Crystals of space group P6/mmm: density and volume per atom

For 11 crystals of space group P6/mmm, the density and volume per atom were calculated with PBE, using VASP 6.6.1, and the results are collected in the table.

```json
[
  {"crystal": "Sc2Pb", "density (g/cm³)": 6.8, "volume per atom (Å³)": 24.14},
  {"crystal": "ScBi2", "density (g/cm³)": 8.8, "volume per atom (Å³)": 29.16},
  {"crystal": "ZnOs2", "density (g/cm³)": 16.6, "volume per atom (Å³)": 14.84},
  {"crystal": "In4Ru", "density (g/cm³)": 7.7, "volume per atom (Å³)": 24.10},
  {"crystal": "GaSb5", "density (g/cm³)": 6.1, "volume per atom (Å³)": 30.79},
  {"crystal": "SiB2", "density (g/cm³)": 3.0, "volume per atom (Å³)": 9.08},
  {"crystal": "TaN2", "density (g/cm³)": 12.3, "volume per atom (Å³)": 9.40},
  {"crystal": "ZrC3", "density (g/cm³)": 3.4, "volume per atom (Å³)": 15.35},
  {"crystal": "KZnI3", "density (g/cm³)": 2.2, "volume per atom (Å³)": 73.48},
  {"crystal": "GeCl2", "density (g/cm³)": 3.7, "volume per atom (Å³)": 21.32},
  {"crystal": "Mg3NbO2", "density (g/cm³)": 2.8, "volume per atom (Å³)": 19.46}
]
```

The density spans from 2.2 g/cm³ for KZnI3 to 16.6 g/cm³ for ZnOs2. The volume per atom and the density show no clear relation in this table. A crystal's density is set by how heavy its atoms are on average and how much room each one takes. Taking the mean atomic mass in u over the volume per atom in Å³ and multiplying by 1.6605 yields the density in g/cm³.